### Lattice parameter a, density and formation energy of crystals of space group P4mm that contain selenium

We used the unnamed code with PBEsol to calculate the lattice parameter a, density and formation energy of 11 crystals of space group P4mm that contain selenium. The table shows what came out. Unlike the other columns, the mean atomic mass is taken from the formula and not from the calculations.

```
crystal       a (Å)  density (g/cm³)  formation energy (eV/atom)  mean atomic mass (u)
Na2Au2TeSe    4.341             7.86                       -0.40                 107.7
Pb4TeSe2S     4.343             8.13                       -0.47                 143.3
Pb2SeS        4.248             8.05                       -0.54                 131.4
Na2Ag2TeSe    4.346             5.63                       -0.55                  78.0
Mg2ZnHgSe4    3.783             6.15                       -0.72                  78.8
LaInAg2Se2O2  4.010             7.45                       -1.27                  82.4
LaAg2SbSe2O2  3.986             7.52                       -1.29                  83.3
LaAg2BiSe2O2  4.037             8.30                       -1.34                  94.2
Sr2Au2SeSF2   4.078             7.99                       -1.92                  89.8
Sr2Cu2SeSF2   3.953             5.54                       -2.09                  56.4
Sr2Li2SeSF2   4.009             3.94                       -2.52                  42.3
```

Crystals with a higher formation energy mostly also have a higher mean atomic mass. This does not hold for Na2Ag2TeSe and LaAg2BiSe2O2, though: the formation energy of Na2Ag2TeSe is higher (-0.55 eV/atom compared with -1.34 eV/atom), yet its mean atomic mass is lower than that of LaAg2BiSe2O2 (78.0 u compared with 94.2 u). The formation energy ranges from -2.52 eV/atom for Sr2Li2SeSF2 up to -0.40 eV/atom for Na2Au2TeSe.